For 13 films that contain cobalt, I calculated the density of states near the Fermi level and work function with PBEsol in GPAW, and the results are in the table below.

| crystal | crystal structure | film | DOS within 0.2 eV of the Fermi level (states/eV per atom) | work function (eV) |
|---|---|---|---|---|
| AlCo(11-20) | WC type | 5.4 Å | 0.94 | 4.201 |
| Sc3CoC4(010) | Immm | 4.3 Å | 0.55 | 4.250 |
| CaCo2SiAs(101) | – | 7 Å, Si at the surface | 0.76 | 4.563 |
| Co2SiSn3(101) | – | 8 Å, Si at the surface | 0.72 | 4.630 |
| Fe2Co3Mo(010) | – | 12 Å, Mo at the surface | 1.23 | 4.673 |
| CoNi4(001) | C2/m | 15.7 Å | 1.42 | 4.719 |
| Cr3Co5W2(110) | – | 9 Å, W at the surface | 1.16 | 4.725 |
| Co2Si(001) | Pnma | 13.9 Å | 0.98 | 4.740 |
| Co2Rh(10-10) | P-3m1 | 6.7 Å | 1.34 | 4.790 |
| CoNi2Si6(10-10) | P-3m1 | 9.8 Å | 0.33 | 4.856 |
| Fe3Co(110) | P4/mmm | 5.9 Å | 0.87 | 4.941 |
| CoNiSi2(100) | P2_1 | 13.2 Å | 0.34 | 5.003 |
| FeCoNi2(110) | Pmmm | 4.0 Å | 1.02 | 5.131 |

Of all the crystals here, CoNi4(001) has the highest density of states near the Fermi level (1.42 states/eV per atom) and CoNi2Si6(10-10) the lowest (0.33 states/eV per atom). Between the density of states near the Fermi level and the work function there is no clear connection in these results.